**Crystals that contain magnesium: densities of states near the Fermi level**

This table holds calculated densities of states near the Fermi level of 10 crystals that contain magnesium. Method: SCAN, program: VASP 6.6.1. Atomic positions and cells were first relaxed with PBEsol. The atomic mass column is taken from the chemical formula alone.

```
crystal    structure  mean atomic mass (u)  DOS within 0.2 eV of the Fermi level (states/eV per atom)
LiMg7          P-6m2                  22.1                                                      0.354
MgHfB4          Pmmm                  41.0                                                      0.204
MgNi3C         Pm-3m                  42.5                                                      0.844
Mg3Sn       P6_3/mmc                  47.9                                                      0.430
MgNiAsCl       P-6m2                  48.3                                                      0.801
MgV3Cu3Pd       P4mm                  59.3                                                      0.565
BaMgAsCl      P4/nmm                  68.0                                                      0.107
Mg3Pb       P6_3/mmc                  70.0                                                      0.408
BaMgBiCl      P4/nmm                 101.5                                                      0.250
MgHgTeSe         R3m                 107.9                                                      0.301
```

Density of states near the Fermi level ranges from 0.107 states/eV per atom for BaMgAsCl to 0.844 states/eV per atom for MgNi3C. Here the mean atomic mass says little about the density of states near the Fermi level. The mean atomic mass barely separates Mg3Sn from MgNiAsCl (47.9 u, 48.3 u). The density of states near the Fermi level does: 0.430 states/eV per atom for Mg3Sn, 0.801 states/eV per atom for MgNiAsCl.